Calculated values of lattice parameter b and volume per atom are given below for 10 crystals of space group Pmma. All calculations used optB88-vdW and were run in VASP.

| crystal | b (Å) | volume per atom (Å³) |
|---|---|---|
| RuMo | 2.82 | 14.82 |
| IrMo | 2.78 | 15.06 |
| CoMo | 2.64 | 12.89 |
| TiNi | 2.85 | 13.49 |
| IrW | 2.79 | 15.24 |
| TiIn | 3.03 | 19.28 |
| NiMo | 2.63 | 13.13 |
| VPt | 2.70 | 14.31 |
| TiAl | 2.85 | 16.11 |
| NiW | 2.66 | 13.35 |

- At the top of the range for lattice parameter b is TiIn, with 3.03 Å. At the bottom is NiMo, with 2.63 Å.
- Crystals whose volume per atom is larger mostly show a larger lattice parameter b as well.
- IrMo and TiNi are an exception: the volume per atom of IrMo is larger (15.06 Å³ against 13.49 Å³), but its lattice parameter b of 2.78 Å is smaller than that of TiNi (2.85 Å).